### Results for crystals that contain titanium: formation energy, longitudinal speed of sound and elastic constant C12

We calculated formation energy, longitudinal speed of sound and elastic constant C12 for 14 crystals that contain titanium. The runs used PBEsol in the unnamed plane-wave code. Results are in the table.

\begin{tabular}{lrrrr}
\hline
crystal & structure & formation energy (eV/atom) & longitudinal speed of sound (km/s) & C12 (GPa) \\
\hline
TiAl2Mo3C2 & P3m1 & -0.4020 & 7.43 & 88.7 \\
Ti2VCN2 & P3m1 & -1.4157 & 10.14 & 151.8 \\
Hf2TiVN4 & I4/mmm & -1.6480 & 6.92 & 108.5 \\
Ti2TaBi & P4/mmm & -0.1430 & 4.52 & 104.8 \\
TiO2 & I4\_1/amd & -3.1352 & 8.29 & 155.9 \\
TiTaNbN3 & I4mm & -1.3988 & 7.50 & 310.8 \\
TiNbMo2 & Heusler & -0.0986 & 5.56 & 157.4 \\
TiNbCN & I4\_1md & -1.2152 & 9.20 & 128.3 \\
TiNbRuMo & F-43m & -0.3522 & 6.25 & 138.7 \\
BaSr2Ti3O9 & P-3m1 & -3.2419 & 7.84 & 106.3 \\
TiTaRe2 & P4mm & -0.2102 & 5.03 & 198.9 \\
HfTiSi & P-62m & -0.8127 & 5.76 & 80.4 \\
Mg2TiO4 & spinel & -2.9545 & 8.63 & 114.0 \\
Ba3TiSn2O9 & P-3m1 & -2.6159 & 6.54 & 94.1 \\
\hline
\end{tabular}

The formation energy of TiNbMo2 is the highest in the set (-0.0986 eV/atom). The formation energy of BaSr2Ti3O9 is the lowest (-3.2419 eV/atom). The trend is negative. Crystals whose longitudinal speed of sound is higher usually show a lower formation energy. Ti2VCN2 and BaSr2Ti3O9 do not fit. With 10.14 km/s against 7.84 km/s, Ti2VCN2 has the higher longitudinal speed of sound. Its formation energy, -1.4157 eV/atom, is nonetheless higher than that of BaSr2Ti3O9, -3.2419 eV/atom. For crystals that contain oxygen (4 of them), the average formation energy is -2.9869 eV/atom. For the others it is -0.7696 eV/atom.